## Computed band gaps of crystals of space group I4_1md

For 7 crystals of space group I4_1md we calculated the band gaps with TASK in GPAW, and the table collects the results. The crystal structures were relaxed beforehand with r2SCAN, and these calculations start from those structures. Keep in mind that the mean atomic mass comes from the formula, not from the calculations.

```
crystal	mean atomic mass (u)	band gap (eV)
Ga2S3	47.13	3.881
Al2Se3	58.18	4.102
In2Se3	93.31	2.676
NbAs	83.91	0.000
In2S3	65.16	3.228
Ga2Se3	75.27	3.055
Al2S3	30.03	4.562
```

In general, a higher mean atomic mass comes with a smaller band gap in this table, with some exceptions. Not every pair fits. For Al2Se3 the mean atomic mass is 58.18 u and for Ga2S3 it is 47.13 u, so Al2Se3 is ahead there. Its band gap, however, is larger: 4.102 eV for Al2Se3, 3.881 eV for Ga2S3.

For the 3 crystals that contain sulfur, the band gap averages 3.890 eV, compared with 2.458 eV for the remaining ones. Going down a group gives a clean trend here: Al2S3 4.562 eV, Ga2S3 3.881 eV, In2S3 3.228 eV. The band gap goes down each time. The band gap spans from 0.000 eV for NbAs up to 4.562 eV for Al2S3.